Table of net spin moment per atom, mean nearest-neighbour distance and surface energy for films with (11-20) faces

For 10 films with (11-20) faces, I calculated the net spin moment per atom, mean nearest-neighbour distance and surface energy with PBEsol as implemented in the unnamed code. The results are collected in the following table.

| crystal | crystal structure | film | net moment per atom (μB) | mean nearest-neighbour distance (Å) | surface energy (J/m²) |
|---|---|---|---|---|---|
| FeCoNi(11-20) | P3m1 | 3.7 Å | 1.771 | 2.329 | 2.707 |
| FeCo2(11-20) | P-6m2 | 6.1 Å | 2.030 | 2.373 | 2.699 |
| Fe2Si(11-20) | P-3m1 | 5.8 Å | 1.060 | 2.345 | 2.496 |
| CoPt(11-20) | WC type | 6.7 Å | 1.161 | 2.464 | 2.476 |
| CeNiAs(11-20) | P6_3/mmc | 6.1 Å | 0.220 | 2.500 | 1.579 |
| CoAg(11-20) | WC type | 9.3 Å | 0.867 | 2.451 | 1.200 |
| MnSb(11-20) | NiAs type | 8.0 Å | 1.587 | 2.651 | 1.153 |
| Mn2NiAuSb2(11-20) | R3m | 6.4 Å | 1.393 | 2.510 | 1.067 |
| NaCrS2(11-20) | R-3m | 8.8 Å | 0.750 | 2.438 | 0.936 |
| CsNiCl3(11-20) | P6_3/mmc | 10.6 Å | 0.400 | 2.557 | 0.189 |

Crystals with a larger mean nearest-neighbour distance tend to have a lower surface energy, although the trend is not without exceptions. This does not hold for CeNiAs(11-20) and NaCrS2(11-20). Although the mean nearest-neighbour distance of CeNiAs(11-20) is larger (2.500 Å compared with 2.438 Å), its surface energy of 1.579 J/m² is higher than the 0.936 J/m² of NaCrS2(11-20).